# Calculated defect formation energy and maximum shift of a host atom for point defects in crystals that contain bismuth

The table below lists defect formation energy and maximum shift of a host atom for 7 point defects in crystals that contain bismuth. All values were calculated with MACE-MPA-0 in MACE 0.3.16.

```
crystal,crystal structure,defect,defect formation energy (eV),max. shift of a host atom (Å)
NaTi2BiO6,R3,"Bi-on-Ti antisite (6-fold site), cell of 40 atoms",7.08,0.393
YPtBi,R3m,"O interstitial, −1.5% biaxial strain in the (111) plane, cell of 25 atoms",-1.73,0.490
BiSbTe2Se,–,"Bi vacancy, sheet, cell of 19 atoms",1.79,1.825
Al2BiAs,P3m1,"As-on-Al antisite (next to 1 As and 3 Bi), cell of 36 atoms",0.88,0.095
KBiS2,R-3m,"S vacancy, cell of 27 atoms",2.26,0.095
KMgBi,P4/nmm,"K vacancy, cell of 23 atoms",1.29,0.086
ScAl2BiO6,R3,"Li interstitial, cell of 41 atoms",1.17,1.221
```

The maximum shift of a host atom of the Bi vacancy in BiSbTe2Se is the largest in the set (1.825 Å). The maximum shift of a host atom of the K vacancy in KMgBi is the smallest (0.086 Å). In this table the maximum shift of a host atom and the defect formation energy show no clear relation.